## Calculated electron mean free path at 300 K and volume per atom of crystals of space group Fm-3m

Calculated values of the electron mean free path at 300 K and volume per atom are given below for 6 crystals of space group Fm-3m. They were obtained with PBEsol, using the unnamed plane-wave code.

| crystal | electron mean free path at 300 K (nm) | volume per atom (Å³) |
|---|---|---|
| VW3 | 22.52 | 15.0 |
| W3Mo | 14.92 | 15.6 |
| Ta3Mo | 5.71 | 16.9 |
| Ta3Nb | 3.38 | 17.6 |
| TiW3 | 10.29 | 15.5 |
| Ta3Ru | 12.97 | 16.3 |

Crystals with a longer electron mean free path at 300 K tend to have a smaller volume per atom. An exception is provided by W3Mo and TiW3. The electron mean free path at 300 K is longer for W3Mo, at 14.92 nm compared with 10.29 nm, yet the volume per atom of W3Mo is larger, at 15.6 Å³ compared with 15.5 Å³. Averaged over the 3 crystals that contain tantalum, the volume per atom amounts to 16.9 Å³. For the rest of the table the corresponding mean is 15.4 Å³. The volume per atom ranges from 15.0 Å³ for VW3 to 17.6 Å³ for Ta3Nb.